The 13 crystals that contain aluminium in the table below are compared by their minimum direct gap and effective hole mass, which were computed with SIESTA at the PBEsol+D3 level. These calculations start from crystal structures which had been relaxed with PBEsol beforehand. The column for mean atomic mass follows from the formula alone and is therefore not a calculated result.

| crystal | structure | minimum direct gap (eV) | hole mass (mₑ) | mean atomic mass (u) |
|---|---|---|---|---|
| Al2GaAsP2 | Cm | 1.60 | 0.263 | 43.4 |
| AlGa5As4P2 | R3 | 0.91 | 0.184 | 61.4 |
| Al3Ga2Sb4As | R3m | 0.33 | 0.114 | 78.2 |
| LaAl2BiO6 | P4_2/mcm | 2.93 | 1.159 | 49.8 |
| AlIn2N3 | I-4m2 | 0.62 | 0.213 | 49.8 |
| Al5As4P | Cm | 1.86 | 0.257 | 46.6 |
| Al3Ga2InP6 | Cm | 1.61 | 0.285 | 43.4 |
| AlB2N3 | I-4m2 | 3.47 | 0.805 | 15.1 |
| Al3In2SbAs4 | R3m | 0.45 | 0.153 | 73.2 |
| Al3SbAsP | Imm2 | 1.14 | 0.241 | 51.4 |
| Al3In3As2P4 | Cm | 1.45 | 0.257 | 58.3 |
| AlGa2As2P | P3m1 | 1.16 | 0.150 | 57.9 |
| GaAlN2 | P3m1 | 2.94 | 0.678 | 31.2 |

- At 1.159 mₑ, the effective hole mass of LaAl2BiO6 is the largest in the table, whereas Al3Ga2Sb4As has the smallest effective hole mass, with 0.114 mₑ.
- The effective hole mass and the minimum direct gap appear to be linked, since a larger effective hole mass generally comes with a larger minimum direct gap in this set.
- Not all crystals fit this pattern, as the case of AlIn2N3 and AlGa2As2P shows: the effective hole mass of AlIn2N3 is larger (0.213 mₑ against 0.150 mₑ), while its minimum direct gap is smaller (0.62 eV against 1.16 eV).
- A mean effective hole mass of 0.202 mₑ is found for the 8 crystals that contain arsenic, against 0.628 mₑ for all the others.